For 8 crystals that contain chromium, the density and Young's modulus were calculated with PET-OMat-S, using UPET 0.3.1. The values are collected below.

| crystal | structure | density (g/cm³) | Young's modulus (GPa) |
|---|---|---|---|
| Zr2CrB2 | P4/mbm | 6.481 | 277.2 |
| Cr3Si | Fm-3m | 6.485 | 227.4 |
| Nb2Cr2SiC3 | P3m1 | 6.517 | 283.7 |
| CrCuTe2 | P-3m1 | 7.133 | 43.2 |
| CrMoC | I-4m2 | 7.767 | 320.6 |
| Ti2CrMo5N8 | P3m1 | 7.859 | 463.4 |
| CrCo2 | I4/mmm | 8.768 | 272.5 |
| Ta2MnCrW2 | C2/m | 14.898 | 209.7 |

Knowing the density of a crystal in this set says little about its Young's modulus. Of the crystals in the table, Ta2MnCrW2 has the highest density, 14.898 g/cm³, and Zr2CrB2 the lowest, 6.481 g/cm³.